**Crystals of space group I-4m2: calculated volume per atom, linear thermal expansion coefficient at 300 K and elastic constant C11**

Using PET-OMAD-S in UPET 0.3.1, we computed the volume per atom, linear thermal expansion coefficient at 300 K and elastic constant C11 of 13 crystals of space group I-4m2. The table summarizes what came out.

```
crystal,volume per atom (Å³),linear thermal expansion at 300 K (×10⁻⁶/K),C11 (GPa)
BeCd2Se3,23.954,5.8,88.00
Ga3AsN2,14.537,5.6,168.79
HfNiRuSi2,14.137,9.2,258.19
AlGa2SbP2,22.751,3.1,121.21
CdHg2S3,25.117,2.3,85.11
In3SbP2,28.219,4.4,89.69
Ge5C,18.690,5.8,155.49
GaB2SbAs2,17.830,5.1,180.42
AlGa2AsP2,21.052,4.8,139.58
Al2GaSbAs2,24.844,4.0,107.69
ScAl2N3,11.645,3.7,317.97
In3AsP2,26.321,5.0,107.57
AlIn4Sb5,33.421,1.3,74.58
```

The table shows an inverse tendency between elastic constant C11 and volume per atom. A higher elastic constant C11 mostly comes with a smaller volume per atom. In3SbP2 and CdHg2S3 go against this tendency. The elastic constant C11 of In3SbP2 (89.69 GPa) is higher than that of CdHg2S3 (85.11 GPa), yet its volume per atom (28.219 Å³) is larger than the volume per atom of CdHg2S3 (25.117 Å³). The 3 crystals that contain indium have a mean elastic constant C11 of 90.61 GPa. The others average 162.25 GPa. The highest elastic constant C11 in the table belongs to ScAl2N3, and the lowest elastic constant C11 belongs to AlIn4Sb5.